## Ionisation energy and band gap of films with (0001) faces

Using VASP, I obtained the ionisation energy and band gap of 7 films with (0001) faces at the r2SCAN+D4 level. These calculated values are listed in the table. All calculations start from structures that I relaxed previously with PBEsol.

```
crystal,crystal structure,film,ionisation energy (eV),band gap (eV)
SiO2(0001),P3_221,9.1 Å,8.731,4.33
Al2O3(0001),R-3c,6.5 Å,7.452,5.96
Lu2S3(0001),R-3c,9.0 Å,7.428,2.84
LaCl3(0001),P6_3/m,8.6 Å,7.379,4.49
In2O3(0001),R-3c,9.7 Å,6.777,1.96
Si3N4(0001),P6_3/m,7.3 Å,6.002,2.36
Rb3Sb(0001),P6_3/mmc,22.3 Å,2.070,0.52
```

I find the highest ionisation energy for SiO2(0001) (8.731 eV) and the lowest ionisation energy for Rb3Sb(0001) (2.070 eV). On the whole, the ionisation energy rises with the band gap: where the band gap is larger, the ionisation energy is mostly higher too.

An exception is Al2O3(0001): its band gap of 5.96 eV is larger than that of SiO2(0001) (4.33 eV), but its ionisation energy is lower, 7.452 eV compared with 8.731 eV. The mean ionisation energy is 7.653 eV among the 3 crystals that contain oxygen and 5.720 eV among those that do not.